# Computed density of states near the Fermi level, lattice parameter a, formation energy and lattice parameter b for crystals of space group Immm that contain selenium

The table below lists the density of states near the Fermi level, lattice parameter a, formation energy and lattice parameter b of 6 crystals of space group Immm that contain selenium, calculated with LDA in SIESTA 5.4.2.

```
crystal     DOS within 0.2 eV of the Fermi level (states/eV per atom)  a (Å)  formation energy (eV/atom)  b (Å)
ZnCd2TeSe2                                                      0.228  3.911                     -0.3413  5.596
Zn2SnSe3                                                        0.211  3.860                     -0.3832  5.589
BiSbSe3                                                         0.530  4.024                     -0.1262  5.944
Zn2HgSe3                                                        0.335  3.800                     -0.3120  5.411
ZnHg2TeSe2                                                      0.408  3.917                     -0.2171  5.638
Zn2PbSe3                                                        0.137  3.859                     -0.3901  5.727
```

Of the crystals in the table, BiSbSe3 has the largest lattice parameter a (4.024 Å) and Zn2HgSe3 the smallest (3.800 Å). A tendency can be observed for the lattice parameter a to be larger in crystals whose lattice parameter b is larger, though not without exceptions. Zn2PbSe3 departs from this tendency: its lattice parameter b is larger than that of ZnCd2TeSe2 (5.727 Å against 5.596 Å), yet its lattice parameter a is smaller (3.859 Å against 3.911 Å).